Computed mean nearest-neighbour distance, surface energy and density of states near the Fermi level of films with (110) faces

We calculated mean nearest-neighbour distance, surface energy and density of states near the Fermi level for 11 films with (110) faces. The method was PBEsol. The program was VASP 6.6.1. The results are listed below.

\begin{tabular}{lrrrrr}
\hline
crystal & crystal structure & film & mean nearest-neighbour distance (Å) & surface energy (J/m²) & DOS within 0.2 eV of the Fermi level (states/eV per atom) \\
\hline
SnSb(110) & rock salt & 17.2 Å & 2.954 & 0.5 & 0.5 \\
Cs(110) & fcc & 16.1 Å & 5.309 & 0.1 & 1.2 \\
AlGaCo2(110) & P4/mmm & 8.0 Å & 2.412 & 2.1 & 0.7 \\
Co(110) & fcc & 8.6 Å & 2.357 & 2.9 & 1.1 \\
AlFe3(110) & Fm-3m & 4.0 Å & 2.382 & 2.4 & 0.8 \\
FeCo(110) & CsCl type & 11.9 Å & 2.390 & 2.6 & 0.7 \\
AgRu3(110) & P4/mmm & 5.7 Å & 2.594 & 2.6 & 1.4 \\
LaZn2(110) & Imma & 3.9 Å & 2.711 & 1.2 & 1.3 \\
LaMg3(110) & Fm-3m & 5.3 Å & 3.199 & 0.8 & 0.8 \\
TaC(110) & zinc blende & 8.5 Å & 2.033 & 2.5 & 0.3 \\
ZnRu2Si(110) & P4/mmm & 4.1 Å & 2.483 & 2.4 & 1.4 \\
\hline
\end{tabular}

The mean nearest-neighbour distance ranges from 2.033 Å for TaC(110) to 5.309 Å for Cs(110). The mean nearest-neighbour distances mostly run against the surface energies. A crystal with a higher surface energy usually has a smaller mean nearest-neighbour distance. AgRu3(110) and AlFe3(110) run against this tendency. The surface energy of AgRu3(110) is higher, at 2.6 J/m² against 2.4 J/m². Yet its mean nearest-neighbour distance is larger, at 2.594 Å against 2.382 Å.